### Shear modulus, volume per atom and transverse speed of sound of crystals of space group P-62m

The shear modulus, volume per atom and transverse speed of sound of 12 crystals of space group P-62m are shown below. They were computed with SevenNet at the SevenNet-0 level.

```
crystal    shear modulus (GPa)  volume per atom (Å³)  transverse speed of sound (km/s)
TiMoSi                      48                  15.2                              2.75
V10Si3Sn3                   48                  15.2                              2.73
Ni6Si2Ge                    43                  11.5                              2.36
Zr10Al3P3                   29                  19.8                              2.26
CaAgAs                      21                  21.9                              1.94
Zr6TiTe2                    26                  22.4                              1.92
HfFePb                      27                  19.5                              1.46
ZnNiAg                      18                  14.5                              1.41
ThAlRh                      17                  20.8                              1.32
Zr6Ga2Ag                    11                  21.2                              1.27
Zr6Ga2Pt                     8                  20.9                              1.01
Hf5Cd                        6                  22.1                              0.71
```

The table shows a tendency. The higher the transverse speed of sound, the higher the shear modulus, in most cases. Compare CaAgAs and HfFePb. The transverse speed of sound is 1.94 km/s for CaAgAs and 1.46 km/s for HfFePb. The shear modulus is 21 GPa for CaAgAs and 27 GPa for HfFePb. So CaAgAs has the higher transverse speed of sound but the lower shear modulus. The lowest transverse speed of sound is found for Hf5Cd, with 0.71 km/s. The highest is found for TiMoSi, with 2.75 km/s.